## Log entry: surface energy and band gap of films that contain phosphorus

Calculated values, PBE in GPAW: surface energy and band gap for 9 films that contain phosphorus, one row per crystal.

| crystal | crystal structure | film | surface energy (J/m²) | band gap (eV) |
|---|---|---|---|---|
| BaCd2P2(11-20) | P-3m1 | 8.9 Å | 0.6 | 0.7 |
| TaPO(010) | P2_1/c | 11.4 Å | 1.1 | 0.0 |
| Ga6AsP5(100) | C2 | 5.9 Å | 0.8 | 0.4 |
| GaRu2P(100) | P2_1 | 9.5 Å | 2.0 | 0.0 |
| BaNi2P2(100) | I4/mmm | 5.9 Å | 0.9 | 0.0 |
| Hf2P2S(10-11) | P-3m1 | 9.3 Å | 1.0 | 0.0 |
| In5SbAs2P2(100) | Imm2 | 4.4 Å | 0.4 | 1.5 |
| Al3As2P(010) | Imm2 | 18.0 Å | 0.8 | 1.0 |
| AlIn2AsP2(11-20) | P3m1 | 8.3 Å | 0.5 | 1.4 |

I get the lowest surface energy for In5SbAs2P2(100) (0.4 J/m²) and the highest surface energy for GaRu2P(100) (2.0 J/m²). Crystals with a higher surface energy mostly have a smaller band gap, though not in every case. One exception is Al3As2P(010): its surface energy is higher than that of BaCd2P2(11-20) (0.8 J/m² against 0.6 J/m²), yet its band gap is larger (1.0 eV against 0.7 eV). Taking only the 4 crystals that contain arsenic, I get a mean surface energy of 0.6 J/m². The others give 1.1 J/m².